## Density, volume per atom and minimum direct gap of crystals that contain gallium

The table lists density, volume per atom and minimum direct gap for 11 crystals that contain gallium. All values are calculated with PBE in Quantum ESPRESSO.

```
crystal            density (g/cm³)  volume per atom (Å³)  minimum direct gap (eV)
GaN (rock salt)               7.14                   9.7                    2.402
Y3GaN4 (R-3m)                 6.04                  13.5                    1.414
Al3Ga2As5 (I-4m2)             4.19                  23.6                    0.994
YGaN2 (P-4m2)                 5.18                  14.9                    1.682
YGaP2 (P-4m2)                 3.53                  26.0                    0.504
AlGaWO6 (P-42_1m)             6.71                  10.4                    1.359
ScGaO3 (R-3)                  4.92                  11.0                    4.328
AlGa4P5 (I-4m2)               3.67                  20.8                    1.615
YGa4N5 (Immm)                 6.68                  10.9                    0.554
Zn2GaIn3O8 (Cm)               6.25                  12.8                    0.831
SrYGaO4 (I4mm)                5.72                  12.9                    4.129
```

Where density is higher, volume per atom is mostly smaller. An exception is Y3GaN4: its density is higher than that of ScGaO3 (6.04 g/cm³ against 4.92 g/cm³), yet its volume per atom is larger (13.5 Å³ against 11.0 Å³). Y3GaN4 takes up more volume per atom than ScGaO3 yet is denser. The reason is the mean atomic mass, 49.06 u against 32.54 u. Density ranges from 3.53 g/cm³ for YGaP2 to 7.14 g/cm³ for GaN. For the 4 crystals that contain nitrogen, the mean density is 6.26 g/cm³, compared with 5.00 g/cm³ for the rest.

These calculations do not show whether all of these crystals can be made. Some exist only on paper.